Table of effective hole mass and elastic constant C12, crystals that contain cadmium

We calculated effective hole mass and elastic constant C12 for 18 crystals that contain cadmium. The runs used PBEsol in Quantum ESPRESSO 7.5. Results are in the table. The calculations do not give the mean atomic mass. The formula fixes it.

| crystal | structure | mean atomic mass (u) | hole mass (mₑ) | C12 (GPa) |
|---|---|---|---|---|
| In2CdSe4 | I-4 | 94.0 | 0.21 | 22.6 |
| Na2Cd3Te4 | P-43m | 99.3 | 0.25 | 23.7 |
| ZnCdTe2 | P-4m2 | 108.2 | 0.16 | 25.2 |
| ZnCdTe2 | P3m1 | 108.2 | 0.18 | 34.5 |
| AlCdSbSe | R3m | 85.0 | 0.15 | 35.9 |
| Cd3SeS2 | I-4m2 | 80.1 | 0.22 | 36.7 |
| CdZnS2 | P-4m2 | 60.5 | 0.31 | 38.5 |
| BeCdSeS | R3m | 58.1 | 0.38 | 42.3 |
| CdPb2Se3 | P-3m1 | 127.3 | 0.32 | 44.3 |
| MgBeCdS3 | P3m1 | 40.3 | 0.52 | 45.3 |
| Cd2SeS | P3m1 | 84.0 | 0.22 | 47.8 |
| CdPb2S3 | P-3m1 | 103.8 | 0.45 | 51.9 |
| MgCdS2 | P3m1 | 50.2 | 0.50 | 52.1 |
| CdGeP2 | I-42d | 61.7 | 0.14 | 55.9 |
| CdCO3 | R-3c | 34.5 | 1.61 | 99.0 |
| MgZn2CdO4 | P3m1 | 41.4 | 0.49 | 104.2 |
| TiCdN2 | I-42d | 47.1 | 0.90 | 125.1 |
| Sc2CdO4 | R3m | 38.0 | 1.32 | 142.1 |

In most cases, a higher elastic constant C12 goes with a lower mean atomic mass. CdPb2Se3 and In2CdSe4 do not fit. With 44.3 GPa against 22.6 GPa, CdPb2Se3 has the higher elastic constant C12. Its mean atomic mass, 127.3 u, is nonetheless higher than that of In2CdSe4, 94.0 u. The elastic constant C12 of Sc2CdO4 is the highest in the set (142.1 GPa). The elastic constant C12 of In2CdSe4 is the lowest (22.6 GPa).